# Computed volume per atom and density of crystals that contain zinc

This table collects calculated values of volume per atom and density for 10 crystals that contain zinc. The calculations used PBE as implemented in VASP. Unlike the other columns, the mean atomic mass requires no calculation beyond the formula.

```
crystal	volume per atom (Å³)	density (g/cm³)	mean atomic mass (u)
KZnF3 (F-43m)	17.01	3.2	32.29
LiZnF3 (P-6m2)	13.24	3.2	25.86
ZnBe4Te (Cmmm)	16.86	3.8	38.17
ZnO5 (P-6m2)	9.63	4.2	24.23
Zn3Se2S (Cmc2_1)	22.42	4.8	64.36
ZnCdSe2 (P-4m2)	26.61	5.2	83.93
ZnCd3Te4 (P-4m2)	34.48	5.5	114.13
Zn3F (P4/mmm)	15.70	5.7	53.78
KZn5Ir (P4/mmm)	22.27	5.9	79.75
ZnSn3N2 (R-3m)	20.36	6.1	74.92
```

Crystals with a larger volume per atom tend to have a higher mean atomic mass as well. The tendency does not hold for KZnF3 and Zn3F. Although the volume per atom is larger for KZnF3, at 17.01 Å³ compared with 15.70 Å³, its mean atomic mass of 32.29 u is lower than the 53.78 u of Zn3F. The volume per atom ranges from 9.63 Å³ for ZnO5 to 34.48 Å³ for ZnCd3Te4.